The table below lists the density, elastic constant C13, transverse speed of sound and elastic constant C33 of 8 crystals of space group P4/mmm, all calculated with PW91 in SIESTA 5.4.2.

```
crystal    density (g/cm³)  C13 (GPa)  transverse speed of sound (km/s)  C33 (GPa)
Ba2SnPbO6            7.285         52                               3.2     228.45
LuIn2Ge              8.638         47                               1.6      80.83
Ta2Cu               13.071        139                               2.0     244.38
LuIn2Si              8.102         49                               1.8      84.50
LiLaAg2              6.489         38                               1.7      49.91
GaH2F                3.137          7                               3.5     259.48
LuGaIn2              8.669         46                               1.7      84.48
InH2F                3.565          9                               2.7     222.34
```

The highest density in the table belongs to Ta2Cu (13.071 g/cm³), the lowest to GaH2F (3.137 g/cm³). As a rule, though not always, a crystal with a higher elastic constant C13 also has a higher density. An exception is found in Ba2SnPbO6 and LuGaIn2, where the crystal with the higher elastic constant C13, Ba2SnPbO6 (52 GPa against 46 GPa), has the lower density, 7.285 g/cm³ against 8.669 g/cm³.